Values of band gap and density for crystals of space group Imma that contain germanium

Here 14 crystals of space group Imma that contain germanium are listed with band gap and density. These values were calculated in VASP with PBE. The mean atomic mass is not a calculated result. It follows from the formula.

| crystal | band gap (eV) | mean atomic mass (u) | density (g/cm³) |
|---|---|---|---|
| W2Si3Ge | 0.00 | 87.4 | 10.3 |
| GeSnBi2O7 | 2.60 | 65.6 | 8.2 |
| Ge2SnN4 | 0.48 | 45.7 | 6.7 |
| PdGeO2 | 0.00 | 52.8 | 6.4 |
| NdSiGe | 0.00 | 81.7 | 6.2 |
| Ge2SiN4 | 2.32 | 32.8 | 5.7 |
| GeSnSe4 | 0.00 | 84.5 | 5.4 |
| MgZnGeO4 | 1.84 | 32.3 | 5.1 |
| Si2GeN4 | 1.85 | 26.4 | 4.9 |
| GeSeS | 0.00 | 61.2 | 4.6 |
| SiGe4 | 0.18 | 63.7 | 4.5 |
| Si2Ge | 0.49 | 42.9 | 3.3 |
| Si5Ge2 | 0.32 | 40.8 | 3.2 |
| Si4Ge | 0.49 | 37.0 | 2.9 |

The band gap and the mean atomic mass tend to move in opposite directions in this table. One exception is GeSnBi2O7. Its band gap of 2.60 eV exceeds the 0.32 eV of Si5Ge2. Its mean atomic mass, 65.6 u, is nevertheless higher than the 40.8 u of Si5Ge2. In the table, 3 crystals contain nitrogen. Their mean band gap is 1.55 eV, against 0.54 eV for the rest. The volumes here come from PBE. They are usually slightly too large, so the densities are slightly too low.